Tabulated elastic constant C44 and band gap of crystals that contain silicon

Calculations with GFN1-xTB, carried out in tblite 0.8.0, provide the elastic constant C44 and band gap of the 11 crystals that contain silicon listed below.

| crystal | C44 (GPa) | band gap (eV) |
|---|---|---|
| TaSi3Ge4 (P-4m2) | 8 | 0.00 |
| TaSi4Ge5 (I-4m2) | 13 | 0.00 |
| SiGe (NiAs type) | 33 | 0.00 |
| Si4Ge5Sn (I-4) | 45 | 0.43 |
| TiSi4C5 (P3m1) | 69 | 0.56 |
| TaSi4C5 (R3m) | 69 | 0.00 |
| ZrSi5C6 (P31m) | 72 | 1.33 |
| Si5PbN8 (I-4) | 97 | 2.32 |
| Si5PbN8 (F-43m) | 152 | 2.84 |
| Si5PbN8 (R-3m) | 153 | 1.76 |
| Si4GeC5 (I-4m2) | 167 | 2.03 |

The highest elastic constant C44 in the table belongs to Si4GeC5 (167 GPa). The lowest belongs to TaSi3Ge4 (8 GPa). As a rule, though not without exceptions, the crystals with the higher elastic constant C44 are also those with the larger band gap.

One exception is Si5PbN8 (R-3m), compared with Si5PbN8 (I-4). Although the elastic constant C44 of Si5PbN8 (R-3m) is higher (153 GPa against 97 GPa), its band gap (1.76 eV) is smaller than that of Si5PbN8 (I-4) (2.32 eV). A second exception is given by Si4GeC5 and Si5PbN8 (F-43m). Of the two, the higher elastic constant C44 belongs to Si4GeC5 (167 GPa, against 152 GPa for Si5PbN8 (F-43m)), while its band gap of 2.03 eV is nonetheless smaller than the 2.84 eV of Si5PbN8 (F-43m). The 3 crystals that contain lead have a mean elastic constant C44 of 134 GPa, compared with 60 GPa for the remaining crystals.